Here we give calculated surface energy and mean nearest-neighbour distance for 19 films that contain oxygen. All values come from SevenNet-0 runs in SevenNet.

\begin{tabular}{lrrrr}
\hline
crystal & crystal structure & film & surface energy (J/m²) & mean nearest-neighbour distance (Å) \\
\hline
SiO2(0001) & P3\_221 & 9.1 Å & 2.207 & 1.5989 \\
SiGeO4(010) & P2\_1/c & 6.6 Å & 0.847 & 1.7766 \\
Al2O3(100) & C2/m & 17.0 Å & 0.588 & 1.8004 \\
GeO2(001) & Pbcn & 9.7 Å & 1.004 & 1.8084 \\
TaAlO4(100) & C2/m & 5.8 Å & 0.640 & 1.8499 \\
AlGaO3(11-20) & R-3 & 9.9 Å & 1.427 & 1.8650 \\
MgTi2O5(001) & Cmcm & 15.0 Å & 1.027 & 1.8689 \\
ScAlO3(11-20) & R3c & 7.7 Å & 1.385 & 1.9007 \\
TiNbO4(100) & I-4m2 & 5.9 Å & 0.646 & 1.9068 \\
HfTiO4(001) & P2/c & 10.2 Å & 1.055 & 1.9451 \\
TiO2(001) & I4\_1/amd & 14.6 Å & 1.030 & 1.9509 \\
LaNbO4(001) & I4\_1/a & 5.7 Å & 0.607 & 1.9657 \\
YTaO4(010) & P2/c & 11.1 Å & 0.626 & 1.9736 \\
Mg3Zn2CdO6(10-10) & P31m & 14.9 Å & 1.067 & 1.9847 \\
Mg2ZnO3(001) & Immm & 4.5 Å & 2.164 & 2.0899 \\
Mg4CdO5(010) & Immm & 8.8 Å & 0.662 & 2.1394 \\
CdO(11-20) & wurtzite & 5.5 Å & 0.660 & 2.1512 \\
Ba2YNbO6(110) & Fm-3m & 9.0 Å & 1.133 & 2.1829 \\
Cd4HgO5(001) & I4/m & 9.4 Å & 0.470 & 2.3149 \\
\hline
\end{tabular}

Of all entries, SiO2(0001) has the highest surface energy, at 2.207 J/m², and Cd4HgO5(001) the lowest, at 0.470 J/m². Within this set, surface energy and mean nearest-neighbour distance appear unrelated. With almost equal surface energies, 2.207 J/m² for SiO2(0001) and 2.164 J/m² for Mg2ZnO3(001), the two still differ clearly in mean nearest-neighbour distance: 1.5989 Å against 2.0899 Å.